Computed values for crystals of space group Cmc2_1: estimated Vickers hardness, longitudinal speed of sound and transverse speed of sound

The table lists the estimated Vickers hardness, longitudinal speed of sound and transverse speed of sound of 6 crystals of space group Cmc2_1. All values were calculated with PET-OMat-S in UPET.

```
crystal   estimated Vickers hardness (GPa)  longitudinal speed of sound (km/s)  transverse speed of sound (km/s)
Al2InAs3                               5.0                                 4.9                              2.79
GaIn2P3                                5.6                                 5.0                              2.88
Al2InP3                                6.2                                 6.3                              3.57
Al3PN2                                14.0                                 9.5                              5.62
Al2InN3                               15.2                                 7.9                              4.57
B3P2N                                 28.4                                12.0                              7.74
```

The order by longitudinal speed of sound and the order by transverse speed of sound are identical, without exception. Of these crystals, 3 contain nitrogen. Their mean longitudinal speed of sound is 9.8 km/s. For the others, it is 5.4 km/s.